The following table reports calculated maximum atomic spin moments for 7 crystals of space group P3m1 that contain selenium, obtained with vdW-DF2 in SIESTA 5.4.2. Structural relaxation had been carried out separately with PBE+D3(BJ) before the properties were computed. The mean atomic mass listed in the table is not a calculated quantity but follows directly from the chemical formula.

| crystal | max. spin moment of an atom (μB) | mean atomic mass (u) |
|---|---|---|
| VWSe2S2 | 0.95 | 76.1 |
| V3WTeSe7 | 1.07 | 84.8 |
| ReMo3Se4S4 | 0.34 | 76.5 |
| HfVSe3S | 1.39 | 83.1 |
| TaVSe2S2 | 0.95 | 75.7 |
| VMoSeS3 | 0.93 | 53.7 |
| TaReSe2S2 | 0.00 | 98.2 |

Among the crystals considered, HfVSe3S has the largest maximum atomic spin moment (1.39 μB), whereas TaReSe2S2 has the smallest maximum atomic spin moment (0.00 μB). We find no evident connection between the mean atomic mass and the maximum atomic spin moment for this set of crystals. VWSe2S2 and ReMo3Se4S4 have nearly the same mean atomic mass (76.1 u and 76.5 u) but clearly different values of the maximum atomic spin moment (0.95 μB and 0.34 μB).